Shear modulus and Poisson's ratio of crystals that contain titanium: calculated values

Calculations with MACE-MPA-0 in MACE gave the shear modulus and Poisson's ratio for 14 crystals that contain titanium, which are tabulated below. Values of the mean atomic mass were taken from the formula of each crystal rather than from the calculations.

\begin{tabular}{lrrr}
\hline
crystal & mean atomic mass (u) & shear modulus (GPa) & Poisson's ratio \\
\hline
TiPtSi2 (Pmn2\_1) & 75 & 24.4 & 0.4201 \\
HfTi2WO8 (Cm) & 49 & 42.2 & 0.3672 \\
KLaTiRuO6 (P4mm) & 42 & 64.9 & 0.3322 \\
Ti2AlGaO6 (R3) & 29 & 68.1 & 0.3321 \\
TiTaNb2Re4 (P2\_1/m) & 145 & 114.3 & 0.3316 \\
ZrHfTiNbO8 (Pmmm) & 45 & 84.9 & 0.3180 \\
MgTiO3 (cubic perovskite) & 24 & 74.0 & 0.3116 \\
TiPtRu2Si4 (Pm) & 70 & 71.4 & 0.3060 \\
Hf2Ti2N3 (R3m) & 71 & 104.6 & 0.2992 \\
HfTiN2 (P4/nmm) & 64 & 137.2 & 0.2777 \\
Ti4VCN4 (R3m) & 31 & 157.7 & 0.2387 \\
TiTa2Si4Ge2 (C2) & 74 & 131.9 & 0.2287 \\
Ti4VCN4 (Immm) & 31 & 187.6 & 0.2227 \\
TiTaSi2Ge2 (F222) & 72 & 117.9 & 0.2178 \\
\hline
\end{tabular}

The extremes of the shear modulus were 187.6 GPa for Ti4VCN4 (Immm) and 24.4 GPa for TiPtSi2. The shear modulus tended to fall as the Poisson's ratio rose. The tendency did not hold for TiTaNb2Re4 compared with TiPtRu2Si4: with a higher Poisson's ratio (0.3316 against 0.3060), TiTaNb2Re4 had a higher shear modulus, 114.3 GPa against 71.4 GPa. The 4 crystals that contain nitrogen had a mean shear modulus of 146.8 GPa, compared with 79.4 GPa for the others.